Calculated ionisation energy, band gap and electron affinity of films with (110) faces

For 15 films with (110) faces, the table gives ionisation energy, band gap and electron affinity as calculated with HSE06@PBE in GPAW. The crystal structures come from an earlier relaxation with PBE.

| crystal | crystal structure | film | ionisation energy (eV) | band gap (eV) | electron affinity (eV) |
|---|---|---|---|---|---|
| GeO2(110) | rutile | 12.7 Å | 9.299 | 2.95 | 6.4 |
| AgIO4(110) | I-42m | 7.4 Å | 7.886 | 2.16 | 5.7 |
| SnSeS(110) | Imma | 13.5 Å | 6.420 | 1.21 | 5.2 |
| Ga2O3(110) | C2/m | 9.0 Å | 8.203 | 3.44 | 4.8 |
| SiO2(110) | I-4 | 12.5 Å | 9.499 | 5.54 | 4.0 |
| CdTe(110) | zinc blende | 11.7 Å | 5.699 | 1.87 | 3.8 |
| PbTe(110) | rock salt | 13.9 Å | 5.059 | 1.28 | 3.8 |
| ZnBeSe2(110) | I-42d | 5.8 Å | 6.579 | 3.04 | 3.5 |
| ZnBeO2(110) | I-42d | 7.6 Å | 7.691 | 4.35 | 3.3 |
| LiGaS2(110) | I-42d | 6.0 Å | 6.929 | 3.78 | 3.2 |
| SnPbO2(110) | Imma | 7.9 Å | 5.115 | 2.08 | 3.0 |
| SnC(110) | zinc blende | 9.0 Å, H-capped | 4.967 | 2.48 | 2.5 |
| Ba2AgSb(110) | Heusler | 11.8 Å | 3.079 | 0.61 | 2.5 |
| Li2BrCl(110) | P4/mmm | 21.4 Å | 7.736 | 6.49 | 1.2 |
| KCl(110) | CsCl type | 10.9 Å | 6.578 | 5.44 | 1.1 |

The highest ionisation energy in the table belongs to SiO2(110), 9.499 eV, the lowest to Ba2AgSb(110), 3.079 eV. The ionisation energy mostly rises with the band gap: a larger band gap tends to mean a higher ionisation energy. Against this tendency, KCl(110) has a larger band gap than GeO2(110) (5.44 eV against 2.95 eV) and yet a lower ionisation energy (6.578 eV against 9.299 eV). SnC(110) and SnSeS(110) also run against the tendency, since the band gap is larger for SnC(110) (2.48 eV against 1.21 eV) but the ionisation energy of SnC(110) (4.967 eV) is lower than that of SnSeS(110) (6.420 eV). The mean ionisation energy is 7.949 eV among the 6 crystals that contain oxygen and 5.894 eV among the rest.